# Computed band gap, ionisation energy and electron affinity across films that contain sulfur

Below are the calculated band gap, ionisation energy and electron affinity of 9 films that contain sulfur. All values were obtained with HSE06@PBE in GPAW. Prior to these calculations, the structures were relaxed with PBEsol.

```
crystal	crystal structure	film	band gap (eV)	ionisation energy (eV)	electron affinity (eV)
InBiS3(010)	P2_1/m	5.8 Å	1.959	5.947	3.99
PbS(001)	rock salt	5.9 Å	2.113	4.702	2.59
ZnS(10-10)	P6_3mc	7.6 Å	2.121	5.855	3.73
LiGaS2(10-10)	P-3m1	12.2 Å	2.331	6.850	4.52
CaPbS2(11-20)	R-3m	8.1 Å	2.551	4.839	2.29
BaSnS2(010)	P2_1/c	6.0 Å	2.663	4.293	1.63
BaCa2S3(11-20)	P-3m1	8.3 Å	3.295	4.924	1.63
ZnCdSeS(11-20)	P3m1	4.0 Å	3.537	6.793	3.26
Li2S(111)	antifluorite	6.6 Å	4.348	5.381	1.03
```

The band gap ranges from 1.959 eV for InBiS3(010) to 4.348 eV for Li2S(111). In most cases, a larger electron affinity goes with a smaller band gap. The tendency does not hold for LiGaS2(10-10) and PbS(001). The electron affinity of LiGaS2(10-10) is larger, 4.52 eV against 2.59 eV, but its band gap, 2.331 eV, is larger than that of PbS(001), 2.113 eV.